# Table of surface energy, work function, mean nearest-neighbour distance and density of states near the Fermi level: films with (10-10) faces

For 11 films with (10-10) faces, the following table gives the surface energy, work function, mean nearest-neighbour distance and density of states near the Fermi level. All values were calculated with PBEsol, using VASP.

| crystal | crystal structure | film | surface energy (J/m²) | work function (eV) | mean nearest-neighbour distance (Å) | DOS within 0.2 eV of the Fermi level (states/eV per atom) |
|---|---|---|---|---|---|---|
| LaInPd2(10-10) | P6_3/mmc | 8.0 Å | 1.40 | 3.439 | 2.7501 | 0.65 |
| ZrTe(10-10) | NiAs type | 12.8 Å | 0.97 | 3.732 | 2.8351 | 0.67 |
| Hf3CN2(10-10) | P6_322 | 4.7 Å | 3.33 | 3.855 | 2.1108 | 0.70 |
| Al2CdPt(10-10) | P-3m1 | 14.2 Å | 0.98 | 4.108 | 2.5287 | 0.34 |
| VBe2(10-10) | P6_3/mmc | 11.3 Å | 3.02 | 4.125 | 2.2079 | 0.63 |
| AuSn(10-10) | NiAs type | 15.0 Å | 0.69 | 4.253 | 2.7912 | 0.42 |
| TiWN2(10-10) | P-3m1 | 7.3 Å | 2.42 | 4.391 | 2.0713 | 0.52 |
| HfTa2C3(10-10) | P-3m1 | 11.0 Å | 4.05 | 4.479 | 2.1115 | 0.29 |
| Ta5NbN6(10-10) | P-62m | 13.5 Å | 3.52 | 4.673 | 2.0433 | 0.38 |
| AlIr2Si2(10-10) | P-3m1 | 7.1 Å | 2.04 | 4.851 | 2.3739 | 0.35 |
| SiC(10-10) | NiAs type | 9.9 Å | 3.34 | 6.051 | 1.9898 | 0.41 |

Looking down the column for surface energy, we find the highest value for HfTa2C3(10-10) (4.05 J/m²) and the lowest for AuSn(10-10) (0.69 J/m²). Crystals with a larger mean nearest-neighbour distance mostly have a lower surface energy. An exception is HfTa2C3(10-10): its mean nearest-neighbour distance is larger than that of TiWN2(10-10) (2.1115 Å against 2.0713 Å), yet its surface energy is higher (4.05 J/m² against 2.42 J/m²).